Table of band gap, ionisation energy and electron affinity for films with (001) faces

Calculations with WC, performed in Quantum ESPRESSO 7.5, provide the band gap, ionisation energy and electron affinity of 10 films with (001) faces, which are shown in the table. Before these calculations, the structures had been relaxed with r2SCAN.

```
crystal        crystal structure    film  band gap (eV)  ionisation energy (eV)  electron affinity (eV)
BiPO4(001)                  Cmcm  10.8 Å          3.848                     7.2                    3.36
SrZrO3(001)                 Pnma   8.6 Å          3.517                     5.8                    2.26
MgO(001)               rock salt   4.2 Å          3.461                     5.3                    1.80
CaMoO4(001)               I4_1/a  11.3 Å          3.324                     7.4                    4.05
NaH(001)               rock salt  21.5 Å          3.268                     4.1                    0.87
Ta2O5(001)                  C2/c   8.0 Å          3.050                     8.3                    5.29
ZnWO4(001)                  P2/c  12.3 Å          2.747                     7.7                    4.98
MoPbO4(001)               I4_1/a  12.0 Å          2.659                     7.0                    4.39
Li4PH(001)                I4_1/a   9.0 Å          1.464                     3.4                    1.91
HfMoN2O2(001)               C2/m  13.0 Å          1.219                     7.0                    5.81
```

The highest ionisation energy in the table belongs to Ta2O5(001) (8.3 eV), while Li4PH(001) has the lowest (3.4 eV). A larger electron affinity usually goes together with a higher ionisation energy in this table. The comparison of HfMoN2O2(001) with CaMoO4(001) runs against this pattern. Although HfMoN2O2(001) has a larger electron affinity (5.81 eV versus 4.05 eV), its ionisation energy of 7.0 eV is lower than that of CaMoO4(001) (7.4 eV).